In the table, 13 crystals that contain tellurium are listed together with their Poisson's ratio, transverse speed of sound and bulk modulus, obtained from PET-OMat-S calculations performed in UPET.

```
crystal,Poisson's ratio,transverse speed of sound (km/s),bulk modulus (GPa)
Fe4TeS7 (R3),0.19,4.58,150
Zr2TeSe (Amm2),0.25,2.80,96
ZnBeTeS (Cm),0.25,2.82,60
Cd6Te3Se2S (C2/m),0.31,1.84,52
Ge4Te2SeS (P2/m),0.24,2.33,49
MgZn3Te2SeS (Pm),0.30,2.17,47
AlIn3Cu2Au2Te8 (C2),0.33,1.64,44
SnPb2Te2Se (P-3m1),0.29,1.66,41
Mn3ZnTe4 (P-43m),0.35,1.67,41
MgZnTe2 (P-4m2),0.31,1.91,38
SrTe (rock salt),0.25,2.07,34
GeSn2Te2Se (P3m1),0.26,1.65,29
ScAuTe2 (R3m),0.36,0.81,13
```

In general, the transverse speed of sound is lower where the Poisson's ratio is higher. This does not hold for MgZnTe2 compared with GeSn2Te2Se. With a higher Poisson's ratio, 0.31 versus 0.26, MgZnTe2 nonetheless has a higher transverse speed of sound, 1.91 km/s versus 1.65 km/s. ZnBeTeS and Ge4Te2SeS likewise depart from the tendency. The Poisson's ratio of ZnBeTeS is higher (0.25 versus 0.24), but its transverse speed of sound of 2.82 km/s is higher than the 2.33 km/s obtained for Ge4Te2SeS. Of the crystals listed, ScAuTe2 has the highest Poisson's ratio, 0.36, and Fe4TeS7 has the lowest Poisson's ratio, 0.19.